Chlorine-doped crystals that contain phosphorus: change in volume per atom, distance to the site's neighbours and substitution energy

Calculated values of change in volume per atom, distance to the site's neighbours and substitution energy for 8 chlorine-doped crystals that contain phosphorus follow. Method: r2SCAN, program: unnamed code.

```
crystal  crystal structure                      defect  change in volume (%)  mean distance to neighbours (Å)  substitution energy (eV)
Th3YP8                  Pm  Cl-doped, cell of 24 atoms                   1.2                             3.09                      -2.6
InP              rock salt  Cl-doped, cell of 32 atoms                   1.2                             2.89                      -2.3
CdGeP2               I-42d  Cl-doped, cell of 32 atoms                   1.8                             2.77                       0.2
Mg4P2Se             P4/mmm  Cl-doped, cell of 28 atoms                  -0.4                             2.72                      -1.2
GaP            zinc blende  Cl-doped, cell of 32 atoms                   1.4                             2.65                       2.4
MgPt5P              P4/mmm  Cl-doped, cell of 28 atoms                   1.6                             2.53                       4.6
BP                wurtzite  Cl-doped, cell of 72 atoms                   0.9                             2.26                       5.0
CuPN2                I-42d  Cl-doped, cell of 32 atoms                   5.9                             2.17                       4.9
```

Cl-doped BP has the highest substitution energy in the table, 5.0 eV, and Cl-doped Th3YP8 the lowest, -2.6 eV. A larger distance to the site's neighbours tends to go with a lower substitution energy in this set. Cl-doped CdGeP2 and Cl-doped Mg4P2Se go against this: Cl-doped CdGeP2 has the larger distance to the site's neighbours (2.77 Å against 2.72 Å), yet its substitution energy is higher, 0.2 eV against -1.2 eV. The defects are neutral. Their energies are for atoms exchanged with the pure elements.